The following table covers 9 crystals of space group P-43m. It shows their calculated band gaps, obtained with PBEsol in PySCF 2.15.1. Before these calculations, each structure had been relaxed with r2SCAN. One column needs no calculation at all. The mean atomic mass comes straight from the chemical formula. As a rule, a band gap from PBEsol is smaller than the measured band gap.

| crystal | band gap (eV) | mean atomic mass (u) |
|---|---|---|
| Ga3InAs4 | 0.00 | 78 |
| Ga4BiP3 | 0.00 | 73 |
| Zn3HgS4 | 1.17 | 66 |
| Ga4SbP3 | 0.31 | 62 |
| Ga4AsP3 | 1.19 | 56 |
| Sn3C5 | 0.00 | 52 |
| Si5Ge3 | 0.36 | 45 |
| Ga3BN4 | 2.48 | 35 |
| SnC7 | 1.64 | 25 |

- Compare the columns for mean atomic mass and band gap. Where the mean atomic mass is higher, the band gap is mostly smaller.
- The tendency does not hold everywhere. Take Zn3HgS4 and Sn3C5. The mean atomic mass of Zn3HgS4 is 66 u and that of Sn3C5 is 52 u, so Zn3HgS4 has the higher mean atomic mass. Even so, the band gap of Zn3HgS4 is larger than that of Sn3C5, 1.17 eV compared with 0.00 eV.
- In Ga4AsP3 1.19 eV, Ga4SbP3 0.31 eV, Ga4BiP3 0.00 eV, a single element is swapped for the next member of its group. With each swap the band gap goes down.